# Computed maximum atomic spin moment and maximum gap near the Fermi level of point defects in crystals that contain oxygen

Using PBEsol in SIESTA, we computed the maximum atomic spin moment and maximum gap near the Fermi level of 12 point defects in crystals that contain oxygen. The table summarizes these results. Before computing these properties, we relaxed each structure with PBE.

```
crystal       crystal structure                                                                  defect  max. spin moment of an atom (μB)  max. gap near the Fermi level (eV)
SiSn3O8                    Cmmm                              Sn vacancy (site 2 of 2), cell of 23 atoms                             0.568                                0.94
BaZrO3                   I4/mcm                                            Zr vacancy, cell of 29 atoms                             0.506                                2.72
ZrO2                     P2_1/c                                              Cl-doped, cell of 24 atoms                             0.249                                3.38
ZnAlInO4                    R3m                                            Zn vacancy, cell of 48 atoms                             0.333                                1.71
YNbO4                      P2/c                                        H interstitial, cell of 25 atoms                             0.501                                3.16
ZrSiO4                   I4_1/a                                              Ta-doped, cell of 24 atoms                             0.717                                3.35
Ge2N2O                   Cmc2_1                                                                   25% H                             0.195                                1.39
Ba2Sr2RuMoO8               Amm2                              Ba vacancy (site 1 of 2), cell of 27 atoms                             0.819                                0.31
ZrHf2MoO8                  Amm2                               O vacancy (site 3 of 6), cell of 23 atoms                             1.676                                1.25
BaO2                     I4/mmm                                            Ba vacancy, cell of 23 atoms                             0.355                                2.15
Si2GeO6                      C2                                            Ge vacancy, cell of 35 atoms                             0.890                                3.42
BaTiO3                      R3m  Ti vacancy, −1.6% biaxial strain in the (0001) plane, cell of 34 atoms                             0.402                                2.28
```

In this set, the maximum atomic spin moment does not follow the maximum gap near the Fermi level in any clear way.